**Net spin moment per atom and mean nearest-neighbour distance calculated for crystals of the Cu3Au type**

The table below gives the net spin moment per atom and mean nearest-neighbour distance for 11 crystals of the Cu3Au type. All values were obtained from r2SCAN+rVV10 calculations carried out in the unnamed code.

| crystal | net moment per atom (μB) | mean nearest-neighbour distance (Å) |
|---|---|---|
| Fe3Pt | 2.32 | 2.6380 |
| Fe3Pd | 2.30 | 2.6308 |
| FeCo3 | 2.03 | 2.4922 |
| Co3Pt | 1.58 | 2.5734 |
| FeNi3 | 1.32 | 2.4762 |
| FePt3 | 1.20 | 2.7401 |
| FeIr3 | 0.90 | 2.6861 |
| Ni3Pt | 0.71 | 2.5521 |
| TmMg3 | 0.39 | 3.3064 |
| Co3W | 0.25 | 2.5136 |
| GaNi3 | 0.24 | 2.4939 |

Across the crystals listed, the mean nearest-neighbour distance gives no reliable indication of the net spin moment per atom.